Maximum shift of a host atom, defect formation energy and outward shift of the neighbours of silicon vacancies

This table records the maximum shift of a host atom, defect formation energy and outward shift of the neighbours obtained for 10 silicon vacancies. All values were calculated with PBE in GPAW.

```
crystal    crystal structure                                                                  defect  max. shift of a host atom (Å)  defect formation energy (eV)  mean outward shift of neighbours (Å)
SiC                     Imm2  Si vacancy, +2.25% biaxial strain in the (110) plane, cell of 31 atoms                           0.25                          7.43                                 0.216
Si7Sn                  P-4m2                              Si vacancy (site 3 of 4), cell of 31 atoms                           0.16                          3.40                                -0.132
ZrHfSi2O8                I-4                              Si vacancy (site 1 of 2), cell of 23 atoms                           0.22                         13.25                                 0.212
SiGe                    C2/m                              Si vacancy (site 2 of 3), cell of 35 atoms                           0.45                          3.14                                -0.136
Si6Ge5Sn                P3m1                              Si vacancy (site 4 of 6), cell of 35 atoms                           1.98                          2.60                                -0.530
SiGe2                   P3m1                              Si vacancy (site 2 of 4), cell of 35 atoms                           0.45                          2.19                                -0.273
Si                  I4_1/amd     Si vacancy, +1% biaxial strain in the (001) plane, cell of 31 atoms                           0.09                          3.78                                -0.076
Si7Ge                  P-43m                    Si vacancy (next to 1 Ge and 3 Si), cell of 31 atoms                           0.29                          3.46                                -0.116
W4Si7Ge                 Amm2                              Si vacancy (site 5 of 5), cell of 23 atoms                           0.15                          2.54                                -0.033
Si2Ge                   C2/m                    Si vacancy (next to 2 Ge and 2 Si), cell of 35 atoms                           0.27                          2.98                                -0.193
```

Of all entries, the outward shift of the neighbours of the Si vacancy in SiC was largest (0.216 Å), and that of the Si vacancy in Si6Ge5Sn was smallest (-0.530 Å). Crystals with a higher defect formation energy mostly had a larger outward shift of the neighbours as well. Against this tendency, the outward shift of the neighbours of the Si vacancy in Si7Sn (-0.132 Å) was smaller than that of the Si vacancy in W4Si7Ge (-0.033 Å), even though its defect formation energy was higher (3.40 eV against 2.54 eV). Of the entries, 6 contain germanium. Their mean outward shift of the neighbours was -0.214 Å, compared with 0.055 Å for the others.

The defects were neutral, and their energies were for atoms exchanged with the pure elements.